The following table gives the calculated band gap, electron affinity and ionisation energy for each of 8 films with (11-20) faces. All values were obtained with HSE06@PBE in GPAW. The geometries were not optimized anew: they had been relaxed beforehand with PBEsol.

<table>
<tr><th>crystal</th><th>crystal structure</th><th>film</th><th>band gap (eV)</th><th>electron affinity (eV)</th><th>ionisation energy (eV)</th></tr>
<tr><td>GaIn2P3(11-20)</td><td>P3m1</td><td>8.1 Å</td><td>2.0</td><td>3.74</td><td>5.70</td></tr>
<tr><td>Pb2TeSe(11-20)</td><td>R-3m</td><td>8.9 Å</td><td>1.4</td><td>3.60</td><td>4.97</td></tr>
<tr><td>GaAlP2(11-20)</td><td>R3m</td><td>7.7 Å</td><td>2.0</td><td>4.02</td><td>6.01</td></tr>
<tr><td>AlN(11-20)</td><td>wurtzite</td><td>4.7 Å</td><td>3.3</td><td>2.96</td><td>6.25</td></tr>
<tr><td>Al2AsP(11-20)</td><td>R3m</td><td>9.9 Å</td><td>1.5</td><td>4.41</td><td>5.91</td></tr>
<tr><td>Li3AgPCl(11-20)</td><td>R3m</td><td>3.5 Å</td><td>2.0</td><td>1.85</td><td>3.87</td></tr>
<tr><td>LaAgO2(11-20)</td><td>R-3m</td><td>3.8 Å</td><td>4.0</td><td>1.56</td><td>5.58</td></tr>
<tr><td>AlAs(11-20)</td><td>wurtzite</td><td>8.0 Å</td><td>2.3</td><td>3.56</td><td>5.91</td></tr>
</table>

The largest electron affinity in the table belongs to Al2AsP(11-20) (4.41 eV), the smallest to LaAgO2(11-20) (1.56 eV). A larger electron affinity is generally accompanied by a smaller band gap in this table. The tendency does not hold in every case. Compare GaAlP2(11-20) and Pb2TeSe(11-20): the former has the larger electron affinity (4.02 eV against 3.60 eV), but its band gap is larger (2.0 eV against 1.4 eV). If we separate the 4 crystals that contain aluminium from the rest, we find a mean electron affinity of 3.74 eV for them and of 2.69 eV for the others.